Here are 9 crystals of space group Pmn2_1 that contain germanium, each with its density and lattice parameter a as calculated by optB88-vdW. The calculations were run in SIESTA.

```
crystal   density (g/cm³)  a (Å)
Ni2SiGe              6.86  3.400
NiPtGe              12.29  3.564
NiPtGe2             10.56  3.669
PdPtGe2             10.82  3.687
Ge2SeS               4.48  3.857
TiNiSiGe             5.99  3.870
NiIrGe              13.04  4.002
TiNiGePb             8.51  4.172
TiVNiGe              6.90  4.231
```

Among these crystals, no consistent link between the density and the lattice parameter a stands out. Although Ni2SiGe and TiVNiGe share almost the same density, 6.86 g/cm³ and 6.90 g/cm³, the lattice parameter a of Ni2SiGe is 3.400 Å and that of TiVNiGe is 4.231 Å.